Here we look at 10 crystals of space group I-4m2. Their density and mean nearest-neighbour distance were calculated with r2SCAN in VASP and are given in the table. Note for the mean atomic mass: it comes from the formula alone, not from the calculations.

```
crystal	mean atomic mass (u)	density (g/cm³)	mean nearest-neighbour distance (Å)
Si4Sn	46	3.381	2.420
AlGa2In2P5	55	4.094	2.411
MgZn2O3	34	4.748	1.970
SiGe4Sn	73	5.006	2.480
In5As4N	89	5.809	2.521
SnAs2Te4	111	6.150	2.904
GaIn2N3	57	6.680	2.070
BaCuRuAs2	90	7.023	2.635
ZrCoRuSi2	61	7.062	2.431
CoNi2Pt3Si3	94	10.836	2.395
```

SnAs2Te4 has the largest mean nearest-neighbour distance here, 2.904 Å, while MgZn2O3 has the smallest mean nearest-neighbour distance, 1.970 Å. Crystals with a larger mean nearest-neighbour distance mostly have a higher mean atomic mass as well. The tendency does not hold everywhere. Compare SiGe4Sn and CoNi2Pt3Si3: the mean nearest-neighbour distance is 2.480 Å for SiGe4Sn and 2.395 Å for CoNi2Pt3Si3, while the mean atomic mass is 73 u for SiGe4Sn and 94 u for CoNi2Pt3Si3, so the mean atomic mass of SiGe4Sn is lower.